The table below gathers 8 films that contain aluminium and gives their mean nearest-neighbour distance and surface energy, all calculated with PET-MAD-S 1.6+D3(BJ) in UPET.

| crystal | crystal structure | film | mean nearest-neighbour distance (Å) | surface energy (J/m²) |
|---|---|---|---|---|
| YAlN2(11-20) | R-3m | 6.4 Å | 1.9711 | 1.94 |
| Al2CS(11-20) | R3m | 5.2 Å | 1.9815 | 1.58 |
| ZnAlPS(11-20) | R3m | 9.6 Å | 2.2847 | 0.94 |
| AlBN2(11-20) | R3m | 7.1 Å | 1.5911 | 1.61 |
| AlInP2(11-20) | R3m | 6.0 Å | 2.3765 | 1.01 |
| AlGa2SbP2(11-20) | P3m1 | 6.1 Å | 2.3888 | 0.83 |
| LiAlO2(001) | P4_12_12 | 9.4 Å | 1.7571 | 2.04 |
| Al4BSb5(100) | Imm2 | 6.3 Å | 2.4920 | 0.80 |

- In most cases, the crystals with the higher surface energy turn out to be the ones with the smaller mean nearest-neighbour distance.
- The comparison between YAlN2(11-20) and AlBN2(11-20) breaks the pattern. The surface energy is 1.94 J/m² for YAlN2(11-20) and 1.61 J/m² for AlBN2(11-20), but the mean nearest-neighbour distance of YAlN2(11-20), 1.9711 Å, is larger than the 1.5911 Å found for AlBN2(11-20).
- At one end of the range stands Al4BSb5(100), whose mean nearest-neighbour distance of 2.4920 Å is the largest here. At the other end is AlBN2(11-20), with 1.5911 Å.